### Surface energy, ionisation energy and electron affinity of films that contain osmium

The table lists surface energy, ionisation energy and electron affinity for 7 films that contain osmium. All values were calculated with PBEsol in VASP 6.6.1.

| crystal | crystal structure | film | surface energy (J/m²) | ionisation energy (eV) | electron affinity (eV) |
|---|---|---|---|---|---|
| Mg2OsH6(111) | Fm-3m | 3.8 Å | 0.51 | 5.297 | 1.523 |
| SrCaOsH6(110) | F-43m | 10.4 Å | 0.76 | 4.016 | 1.958 |
| OsSbSe(010) | P2_1/c | 12.6 Å | 1.31 | 4.780 | 4.580 |
| OsSe2(010) | Pnnm | 11.9 Å | 1.40 | 4.932 | 4.901 |
| OsSnS(100) | Pmn2_1 | 7.6 Å | 1.54 | 4.392 | 4.368 |
| OsS2(001) | Pa-3 | 5.6 Å | 1.60 | 4.947 | 4.348 |
| OsP2(010) | Pnnm | 11.8 Å | 2.14 | 5.390 | 4.913 |

Look at surface energy and electron affinity side by side. A higher surface energy usually comes with a larger electron affinity. Not every crystal fits. OsS2(001) has a higher surface energy than OsSbSe(010) (1.60 J/m² against 1.31 J/m²), but a smaller electron affinity (4.348 eV against 4.580 eV). Compare the two ends. OsP2(010) shows the highest surface energy, 2.14 J/m². Mg2OsH6(111) shows the lowest surface energy, 0.51 J/m².